**Computed minimum optical phonon frequency, density, maximum zone-centre phonon frequency without LO shift and band gap for crystals of three elements**

The table below has 8 crystals of three elements in it. The columns are minimum optical phonon frequency, density, maximum zone-centre phonon frequency without LO shift and band gap. None of it is measured. It all comes from PBE runs in CP2K 2026.2.

| crystal | min. optical phonon at Γ (cm⁻¹) | density (g/cm³) | max. phonon at Γ, no LO shift (cm⁻¹) | band gap (eV) |
|---|---|---|---|---|
| YPS4 (I-4) | 71.0 | 2.844 | 526.8 | 1.72 |
| Sc3AlGe (Pm-3m) | -34.3 | 3.076 | 372.9 | 0.00 |
| Ca4Sb2O (I4/mmm) | 78.5 | 3.804 | 315.9 | 0.94 |
| Si3GeO8 (Pmmm) | 190.2 | 4.639 | 889.9 | 3.40 |
| SnPb4Te5 (I4/mmm) | -39.8 | 7.513 | 106.1 | 0.56 |
| MnAuSn (half-Heusler) | 140.0 | 9.348 | 148.8 | 0.00 |
| Hf2SN2 (P6_3/mmc) | 51.2 | 9.767 | 625.6 | 0.93 |
| AlCuIr (half-Heusler) | 167.3 | 10.125 | 269.9 | 0.00 |

Now compare the band gap with the maximum zone-centre phonon frequency without LO shift. A larger band gap mostly comes with a higher maximum zone-centre phonon frequency without LO shift. But look at SnPb4Te5 and Sc3AlGe. SnPb4Te5 has the larger band gap, 0.56 eV against 0.00 eV. Yet its maximum zone-centre phonon frequency without LO shift is lower: 106.1 cm⁻¹ against 372.9 cm⁻¹. Keep in mind that PBE tends to overestimate volumes a little. The densities are then a little too low. Here are the phonon frequencies. Watch for negative values. Each one marks an imaginary frequency. That tells us this form of the structure is not stable.